Below are the band gap, volume per atom and density of 11 crystals of space group I-42d. The calculations used SCAN as implemented in VASP.

| crystal | band gap (eV) | volume per atom (Å³) | density (g/cm³) |
|---|---|---|---|
| BeSiN2 | 4.2 | 8.29 | 3.259 |
| MgSiN2 | 4.0 | 10.49 | 3.180 |
| ZnGeP2 | 1.4 | 19.86 | 4.181 |
| MgSiP2 | 1.6 | 20.69 | 2.294 |
| CdGeP2 | 1.1 | 22.40 | 4.578 |
| MgHgS2 | 1.6 | 23.94 | 5.011 |
| SiSnAs2 | 0.0 | 24.23 | 5.082 |
| AlAgSe2 | 1.7 | 24.35 | 4.991 |
| MgHgSe2 | 1.1 | 27.48 | 5.784 |
| ZnSnSb2 | 0.0 | 31.13 | 5.703 |
| MgHgTe2 | 1.0 | 33.84 | 5.889 |

- The density ranges from 2.294 g/cm³ for MgSiP2 to 5.889 g/cm³ for MgHgTe2.
- Crystals with a larger volume per atom mostly have a higher density as well.
- MgSiP2 and BeSiN2 run counter to this tendency. The volume per atom of MgSiP2 (20.69 Å³) exceeds that of BeSiN2 (8.29 Å³), whereas the density of MgSiP2 (2.294 g/cm³) is lower than that of BeSiN2 (3.259 g/cm³).
- To get the density, divide the mean atomic mass in u by the volume per atom in Å³ and multiply by 1.6605. The result is in g/cm³.
- Down the group, the density rises without a break: MgHgS2 5.011 g/cm³, MgHgSe2 5.784 g/cm³, MgHgTe2 5.889 g/cm³.